The following table contains calculated values: the formation energy and lattice parameter a of 14 crystals with the Heusler structure, obtained with MACE-MPA-0 in MACE 0.3.16.

```
crystal,formation energy (eV/atom),a (Å)
Li2CuSb,-0.30,6.35
NiRh2Sn,-0.27,6.18
CrCo2Si,-0.28,5.64
TiTaRu2,-0.56,6.24
TiAl2Ni,-0.34,6.04
LiPdSn2,-0.39,6.81
TiFe2C,0.41,5.32
CuRh2Sn,-0.36,6.22
NiAg2Sn,0.16,6.51
HfNi2Sn,-0.50,6.27
LiGa2Ir,-0.51,6.07
InAg2Au,-0.06,6.72
Ti2CdHg,0.06,6.72
NaGa2Cd,-0.03,7.02
```

The formation energy ranges from -0.56 eV/atom for TiTaRu2 to 0.41 eV/atom for TiFe2C. Knowing the lattice parameter a of a crystal in this table does not allow a reliable estimate of its formation energy.